# Calculated lattice parameter a and elastic constant C11 for crystals with the rock-salt structure

For 9 crystals with the rock-salt structure, the lattice parameter a and elastic constant C11 were calculated at the r2SCAN level using VASP. The results are collected in the following table.

\begin{tabular}{lrr}
\hline
crystal & a (Å) & C11 (GPa) \\
\hline
HfAs & 5.392 & 334 \\
KH & 5.660 & 32 \\
LiBr & 5.457 & 46 \\
TaN & 4.404 & 743 \\
BeO & 3.624 & 325 \\
PtS & 5.019 & 284 \\
VSi & 4.872 & 316 \\
LiCl & 5.091 & 65 \\
RbCl & 6.611 & 41 \\
\hline
\end{tabular}

- The elastic constant C11 ranges from 32 GPa for KH to 743 GPa for TaN.
- As a rule, though not without exception, a crystal with a higher elastic constant C11 has a smaller lattice parameter a.
- Compare HfAs and PtS: the elastic constant C11 is 334 GPa for HfAs and 284 GPa for PtS, so HfAs has the higher elastic constant C11. Its lattice parameter a, however, is larger: 5.392 Å against 5.019 Å.